## Computed linear thermal expansion coefficient at 300 K and elastic constant C33 of crystals of space group P-3m1

The linear thermal expansion coefficient at 300 K and elastic constant C33 of 10 crystals of space group P-3m1 were determined by PET-OMAD-S calculations in UPET and are presented below.

```json
[
  {"crystal": "Pb3TeSe2", "linear thermal expansion at 300 K (×10⁻⁶/K)": 24.30, "C33 (GPa)": 61.7},
  {"crystal": "CdPb2Se3", "linear thermal expansion at 300 K (×10⁻⁶/K)": 20.52, "C33 (GPa)": 73.6},
  {"crystal": "CaCd2As2", "linear thermal expansion at 300 K (×10⁻⁶/K)": 15.46, "C33 (GPa)": 76.8},
  {"crystal": "SrCd2As2", "linear thermal expansion at 300 K (×10⁻⁶/K)": 14.84, "C33 (GPa)": 77.5},
  {"crystal": "CdPb2SeS2", "linear thermal expansion at 300 K (×10⁻⁶/K)": 23.31, "C33 (GPa)": 87.0},
  {"crystal": "InAuPd2", "linear thermal expansion at 300 K (×10⁻⁶/K)": 15.33, "C33 (GPa)": 267.1},
  {"crystal": "AgPt", "linear thermal expansion at 300 K (×10⁻⁶/K)": 10.74, "C33 (GPa)": 272.0},
  {"crystal": "Zr2TaC2N", "linear thermal expansion at 300 K (×10⁻⁶/K)": 5.56, "C33 (GPa)": 421.0},
  {"crystal": "Hf2TaC2N", "linear thermal expansion at 300 K (×10⁻⁶/K)": 5.55, "C33 (GPa)": 451.4},
  {"crystal": "HfTaN2", "linear thermal expansion at 300 K (×10⁻⁶/K)": 7.37, "C33 (GPa)": 582.8}
]
```

The data indicate an inverse tendency: where the elastic constant C33 is higher, the linear thermal expansion coefficient at 300 K is mostly smaller. This tendency is not without exceptions. Although CdPb2SeS2 has the higher elastic constant C33 (87.0 GPa against 76.8 GPa for CaCd2As2), its linear thermal expansion coefficient at 300 K of 23.31 ×10⁻⁶/K is larger than that of CaCd2As2, 15.46 ×10⁻⁶/K.

The mean elastic constant C33 is 485.1 GPa for the 3 crystals that contain tantalum and 130.8 GPa for all others. The highest elastic constant C33 in the table, 582.8 GPa, belongs to HfTaN2, and the lowest, 61.7 GPa, to Pb3TeSe2. These results do not show that every crystal considered can be synthesised. Several of the structures are hypothetical.